# Crystals of space group Amm2: maximum atomic spin moments

Listed here are 10 crystals of space group Amm2 together with their maximum atomic spin moments. The calculations used r2SCAN as implemented in VASP. The calculations start from structures already relaxed with PBEsol. The mean atomic mass follows directly from each formula and is not a result of the calculations.

| crystal | mean atomic mass (u) | max. spin moment of an atom (μB) |
|---|---|---|
| Cr2TeSe | 77.6 | 3.640 |
| MnFeNi9Pt | 69.5 | 3.621 |
| TaMnFe | 97.2 | 1.984 |
| CoCu | 61.2 | 1.850 |
| Fe2Ni3IrB6 | 45.4 | 1.795 |
| TiTaAl3Co | 61.4 | 1.550 |
| Co2PdPt3Si3 | 99.3 | 1.454 |
| CoNiSi | 48.6 | 1.370 |
| TaCo4Ir2W | 123.1 | 1.131 |
| VWO5 | 45.0 | 0.915 |

Maximum atomic spin moment ranges from 0.915 μB for VWO5 up to 3.640 μB for Cr2TeSe. Mean atomic mass does not follow maximum atomic spin moment in any clear way here. Split by whether they contain cobalt, the crystals differ in mean maximum atomic spin moment: 1.471 μB for those 5, 2.391 μB for the others. These results say nothing about whether every crystal here can be made. Some are known only on paper.